This section records the band gap, volume per atom and lattice parameter c calculated for 6 crystals of space group P4_2/mcm that contain oxygen. All values came from r2SCAN calculations carried out in VASP 6.6.1.

| crystal | band gap (eV) | volume per atom (Å³) | c (Å) |
|---|---|---|---|
| As2O3 | 0.0 | 12.5 | 5.12 |
| Sb2O3 | 0.0 | 14.6 | 5.37 |
| Y2O3 | 0.9 | 16.0 | 5.58 |
| LaAl2BiO6 | 3.4 | 10.8 | 7.62 |
| P2O3 | 0.0 | 10.8 | 4.88 |
| Sc2O3 | 0.8 | 13.2 | 5.24 |

The largest lattice parameter c in the table was that of LaAl2BiO6 (7.62 Å), and the smallest was that of P2O3 (4.88 Å). The table showed a tendency for the lattice parameter c to be larger in crystals where the band gap was larger. Compared with Sb2O3, Sc2O3 had a larger band gap, 0.8 eV against 0.0 eV, and yet a smaller lattice parameter c, 5.24 Å against 5.37 Å, contrary to the tendency. The series P2O3 4.88 Å, As2O3 5.12 Å, Sb2O3 5.37 Å differed only in one element, taken from successive rows of the same group, and showed a rise in lattice parameter c at each step.